The density and lattice parameter a of crystals with the zinc-blende structure

For 6 crystals with the zinc-blende structure we have calculated the density and lattice parameter a with MS-PBEl, using VASP 6.6.1, and the results are collected in the following table. The mean atomic mass listed in the table follows from the formula of each crystal and does not depend on the calculations.

```
crystal  density (g/cm³)  mean atomic mass (u)  a (Å)
HgTe                 7.7                   164   6.56
HgSe                 7.8                   140   6.21
HgS                  7.3                   116   5.97
ZnS                  4.0                    49   5.44
InN                  6.7                    64   5.03
BAs                  5.1                    43   4.81
```

We can see a general tendency here: where the mean atomic mass is higher, the lattice parameter a is mostly larger as well. The tendency does not hold for InN and ZnS. With a higher mean atomic mass (64 u against 49 u), InN still has a smaller lattice parameter a (5.03 Å against 5.44 Å). Of the crystals in the table, HgTe has the largest lattice parameter a, 6.56 Å, and BAs the smallest, 4.81 Å. If we separate out the 3 crystals that contain mercury, their mean lattice parameter a comes to 6.25 Å, compared with 5.09 Å for the others.